The density of states near the Fermi level and surface energy of films that contain aluminium

Listed below are 11 films that contain aluminium with their density of states near the Fermi level and surface energy, each worked out in GPAW 26.7.0 with PBEsol.

| crystal | crystal structure | film | DOS within 0.2 eV of the Fermi level (states/eV per atom) | surface energy (J/m²) |
|---|---|---|---|---|
| AlFe(110) | CsCl type | 6.2 Å | 1.2 | 2.342 |
| Al2CoIr(110) | Heusler | 6.2 Å | 0.7 | 2.277 |
| Al3CoNi2(010) | P2_1/m | 4.0 Å | 0.8 | 2.033 |
| Al2CoNi(100) | Pmma | 8.1 Å | 0.5 | 1.959 |
| ZrHfAl6(100) | I4mm | 6.0 Å | 0.7 | 1.886 |
| AlNi(10-10) | R-3m | 5.5 Å | 0.7 | 1.867 |
| Al2NiPt(100) | P2_1 | 14.2 Å | 0.3 | 1.796 |
| Al3Cu2Ir(100) | Cmmm | 8.4 Å | 0.3 | 1.380 |
| AlGaAu(110) | P4mm | 6.5 Å | 0.4 | 0.864 |
| AlAuSn2(11-20) | P-3m1 | 6.8 Å | 0.5 | 0.706 |
| SrAl2Si2(10-11) | P-3m1 | 9.7 Å | 0.1 | 0.653 |

No crystal here goes above the surface energy of AlFe(110), which is 2.342 J/m², or below that of SrAl2Si2(10-11), which is 0.653 J/m². On the whole, crystals with a higher surface energy also have a higher density of states near the Fermi level, though not every pair follows this.

Not all crystals follow this pattern. The surface energy is higher for Al2NiPt(100) (1.796 J/m²) than for AlAuSn2(11-20) (0.706 J/m²), whereas the density of states near the Fermi level of Al2NiPt(100) (0.3 states/eV per atom) is lower than that of AlAuSn2(11-20) (0.5 states/eV per atom). Taking the 3 crystals that contain cobalt on their own, their surface energy averages 2.090 J/m². For the remaining crystals the mean is 1.437 J/m².